### Elastic constant C12, lattice parameter a and shear modulus of crystals of the ReO3 type

For 6 crystals of the ReO3 type I have computed the elastic constant C12, lattice parameter a and shear modulus with PBE, using Quantum ESPRESSO 7.5. The results are collected in the table below.

| crystal | C12 (GPa) | a (Å) | shear modulus (GPa) |
|---|---|---|---|
| BiF3 | 12.56 | 4.56 | 22.50 |
| YF3 | 12.27 | 4.38 | 28.77 |
| WSe3 | 30.48 | 4.94 | 30.16 |
| ScF3 | 18.15 | 4.06 | 41.06 |
| AlF3 | 38.38 | 3.65 | 75.28 |
| WO3 | 43.74 | 3.82 | 127.63 |

By and large, elastic constant C12 and shear modulus move in the same direction in this table. Consider BiF3 and YF3. The elastic constant C12 is 12.56 GPa for BiF3 and 12.27 GPa for YF3, so BiF3 has the higher elastic constant C12. Its shear modulus, however, is lower: 22.50 GPa, as against 28.77 GPa. Of the crystals in the table, WO3 has the highest shear modulus, 127.63 GPa, and BiF3 the lowest, 22.50 GPa.